# Films with (11-20) faces that contain sulfur: electron affinity and minimum direct gap

Here we look at 8 films with (11-20) faces that contain sulfur. For each one, the electron affinity and minimum direct gap were calculated with PBEsol, using SIESTA. Before these calculations, the crystal structures were relaxed with a different method, r2SCAN.

```
crystal           crystal structure   film  electron affinity (eV)  minimum direct gap (eV)
Sn3TeSeS(11-20)                P3m1  6.4 Å                   3.979                      0.8
MgPbSeS(11-20)                P-6m2  9.9 Å                   4.086                      1.1
Zr2HfS6(11-20)                P-3m1  7.0 Å                   4.761                      1.1
CdHgTeS(11-20)                  R3m  8.9 Å                   4.139                      1.3
NaS(11-20)                 P6_3/mmc  8.9 Å                   2.337                      1.4
Cd4Te2SeS(11-20)                R3m  6.6 Å                   3.877                      1.6
CsLuS2(11-20)                  R-3m  6.0 Å                   1.818                      1.8
MgZn4SeS4(11-20)                R3m  3.9 Å                   2.743                      3.2
```

The electron affinity ranges from 1.818 eV for CsLuS2(11-20) up to 4.761 eV for Zr2HfS6(11-20). There is a tendency here: the larger the minimum direct gap, the smaller the electron affinity. It does not hold for every pair. Not every pair follows this. The electron affinity of CdHgTeS(11-20) (4.139 eV) is larger than that of Sn3TeSeS(11-20) (3.979 eV), even though CdHgTeS(11-20) has a larger minimum direct gap, 1.3 eV against 0.8 eV.